**Survey of density and volume per atom across crystals that contain oxygen**

We consider 11 crystals that contain oxygen. Their density and volume per atom were computed in SevenNet 0.13.0 at the SevenNet-l3i5 level and are listed below. Unlike the other columns, the mean atomic mass requires no calculation. The formula determines it.

| crystal | density (g/cm³) | mean atomic mass (u) | volume per atom (Å³) |
|---|---|---|---|
| KLiH2O2 (Amm2) | 1.75 | 13.34 | 12.69 |
| Mg2TiMnO6 (P4/mmm) | 3.76 | 24.74 | 10.93 |
| YTiAl2O6 (P-3m1) | 4.31 | 28.67 | 11.04 |
| SiGeO4 (C2/m) | 5.16 | 27.45 | 8.83 |
| ZrNbO4 (Pmn2_1) | 5.35 | 41.35 | 12.83 |
| Sr2ZrRuO6 (P4/mmm) | 5.64 | 46.35 | 13.64 |
| Ba2ZrTiO6 (Fm-3m) | 5.96 | 50.97 | 14.20 |
| Ta2MoO8 (Cmm2) | 6.19 | 53.26 | 14.28 |
| Cd2SnO4 (spinel) | 6.66 | 58.22 | 14.51 |
| MgCd2Hg3O6 (Cm) | 7.75 | 78.91 | 16.90 |
| Ag4OF (P2/m) | 8.45 | 77.75 | 15.28 |

At the top of the range lies Ag4OF, with a density of 8.45 g/cm³. At the bottom lies KLiH2O2, with 1.75 g/cm³. Crystals with a higher density tend to have a higher mean atomic mass as well. The rule is not strict. Not every pair follows this. SiGeO4 has a density of 5.16 g/cm³, and YTiAl2O6 one of 4.31 g/cm³. The mean atomic mass of SiGeO4 is lower, however, at 27.45 u compared with 28.67 u. Why is YTiAl2O6 less dense than SiGeO4, when its atoms are heavier? The answer lies in the volume per atom, 11.04 Å³ for YTiAl2O6 and 8.83 Å³ for SiGeO4. Density is mean atomic mass divided by this volume.